Computed minimum optical phonon frequency, mean nearest-neighbour distance and maximum zone-centre phonon frequency without LO shift for a set of crystals of space group P4/nmm that contain selenium

Values of minimum optical phonon frequency, mean nearest-neighbour distance and maximum zone-centre phonon frequency without LO shift are given for 6 crystals of space group P4/nmm that contain selenium. They were obtained from r2SCAN calculations run in the unnamed code.

| crystal | min. optical phonon at Γ (cm⁻¹) | mean nearest-neighbour distance (Å) | max. phonon at Γ, no LO shift (cm⁻¹) |
|---|---|---|---|
| HfSiSe | 89.27 | 2.683 | 341.50 |
| LaZnSbSe | 40.55 | 2.851 | 184.54 |
| ThBiSe | 53.18 | 3.034 | 155.29 |
| BaAgSeF | 49.14 | 2.712 | 267.63 |
| ThSbSe | 56.64 | 3.038 | 169.35 |
| SrCuSeF | 40.81 | 2.494 | 305.10 |

Extremes of mean nearest-neighbour distance: maximum 3.038 Å (ThSbSe), minimum 2.494 Å (SrCuSeF). The table shows a broad inverse relation between mean nearest-neighbour distance and maximum zone-centre phonon frequency without LO shift: a larger mean nearest-neighbour distance usually accompanies a lower maximum zone-centre phonon frequency without LO shift. An exception is HfSiSe: its mean nearest-neighbour distance is larger than that of SrCuSeF (2.683 Å against 2.494 Å), yet its maximum zone-centre phonon frequency without LO shift is higher (341.50 cm⁻¹ against 305.10 cm⁻¹). These results do not establish that every crystal listed can be made. Some of the crystals exist only on paper.